Listed below are 9 point defects in crystals that contain oxygen together with their gap between filled and empty levels and maximum atomic spin moment. These values were obtained from PBEsol calculations in VASP.

| crystal | crystal structure | defect | gap between filled and empty levels (eV) | max. spin moment of an atom (μB) |
|---|---|---|---|---|
| Ba4Nb2O9 | P6_3/m | Ti-doped, cell of 30 atoms | 0.000 | 0.16 |
| Li2MnO2 | P-3m1 | 8.33% N | 0.000 | 4.42 |
| Mg2TiSiO6 | R3 | Ti vacancy, cell of 39 atoms | 0.000 | 0.49 |
| ScNbPb2O6 | Amm2 | 8.33% N | 0.000 | 0.42 |
| Sc2Si2O7 | C2/m | 16.7% Mg | 0.038 | 0.21 |
| Na2Cu2TeO6 | C2/m | V-doped, cell of 44 atoms | 0.058 | 0.53 |
| TiZnO3 | R3c | As-doped, cell of 40 atoms | 0.292 | 0.30 |
| Mg2ZnO3 | P-6m2 | Cu-doped, cell of 48 atoms | 0.445 | 0.60 |
| BPO4 | I-4 | B vacancy, cell of 29 atoms | 0.456 | 0.50 |

The gap between filled and empty levels and the maximum atomic spin moment of these crystals do not appear to be related in any clear way.